The values in the table are not measured but calculated: mean nearest-neighbour distance, effective electron mass and minimum direct gap for 11 crystals of three elements, obtained with r2SCAN+D3(BJ)-ATM in the unnamed plane-wave code.

```
crystal   structure  mean nearest-neighbour distance (Å)  electron mass (mₑ)  minimum direct gap (eV)
TiSiO4        F-43m                                1.647                 3.8                     4.81
Ge2CO6         C222                                1.533                 0.5                     4.32
InHO           Fddd                                2.022                 0.5                     2.90
Sn2CO6         C222                                1.621                 0.4                     2.42
B6PN5            Cm                                1.596                 0.4                     2.36
TiSiO4      P-42_1m                                1.799                 2.3                     2.04
CdSn2O3        C2/m                                2.154                 0.5                     2.01
Na3AuI4        R-3m                                3.134                 0.7                     1.98
TiSiC2          R3m                                1.925                 0.7                     1.65
Ba3Zr2S7     I4/mmm                                2.690                 0.3                     1.11
ZrSn3S8        R-3m                                2.572                 0.4                     1.07
```

The minimum direct gap ranges from 1.07 eV for ZrSn3S8 up to 4.81 eV for TiSiO4 (F-43m). If we order the crystals by minimum direct gap, the mean nearest-neighbour distance mostly falls along the list. A case that runs against it is TiSiO4 (F-43m), whose minimum direct gap of 4.81 eV exceeds the 2.36 eV of B6PN5, while its mean nearest-neighbour distance of 1.647 Å is larger than the value for B6PN5, 1.596 Å.